Computed phonon-limited resistivity at 300 K and volume per atom of crystals that contain gold

I ran PBEsol calculations in the unnamed code for 8 crystals that contain gold, and the table gives the resulting phonon-limited resistivity at 300 K and volume per atom.

\begin{tabular}{lrr}
\hline
crystal & resistivity from phonons at 300 K (μΩ cm) & volume per atom (Å³) \\
\hline
Ti3Au (Pm-3n) & 35.13 & 16.02 \\
AuRh (P4/nmm) & 14.41 & 15.29 \\
TaAu (P4/mmm) & 12.64 & 16.98 \\
Au2Sn (I4/mmm) & 11.81 & 19.39 \\
AuRh (P4/mmm) & 10.21 & 15.18 \\
InAu2 (I4/mmm) & 7.92 & 18.76 \\
Au3Pt (Cu3Au type) & 4.03 & 16.46 \\
AgAu (Pmma) & 2.82 & 16.80 \\
\hline
\end{tabular}

The volume per atom does not follow the phonon-limited resistivity at 300 K in any recognisable pattern here.